We calculated the mean nearest-neighbour distance and density of 10 crystals of four elements. The calculations used PBE and were run in VASP.

\begin{tabular}{lrrr}
\hline
crystal & structure & mean nearest-neighbour distance (Å) & density (g/cm³) \\
\hline
FeCoNiPt & R3m & 2.5290 & 12.10 \\
Zr4AlGeC2 & P-6m2 & 2.4726 & 5.95 \\
Y2Sc3Al2N7 & Imm2 & 2.1808 & 4.71 \\
La2ZnNiS6 & R-3 & 2.4474 & 4.93 \\
AlGaBiP & P1 & 2.4969 & 5.26 \\
Al2NiAgSn2 & P-6m2 & 2.6502 & 6.35 \\
Pd5PtSi2Ge & Amm2 & 2.4795 & 10.56 \\
ZrTiSi2Ge2 & F222 & 2.6547 & 5.75 \\
V8Al2C3N3 & P3m1 & 2.1118 & 5.34 \\
Cs2InBiBr6 & Fm-3m & 3.1784 & 4.14 \\
\hline
\end{tabular}

Here the mean nearest-neighbour distance and the density seem unrelated. Neither tracks the other in a clear way. The mean nearest-neighbour distance is largest for Cs2InBiBr6 (3.1784 Å) and smallest for V8Al2C3N3 (2.1118 Å). A similar mean nearest-neighbour distance does not mean a similar density. FeCoNiPt has 2.5290 Å and AlGaBiP has 2.4969 Å, but their densities are 12.10 g/cm³ and 5.26 g/cm³.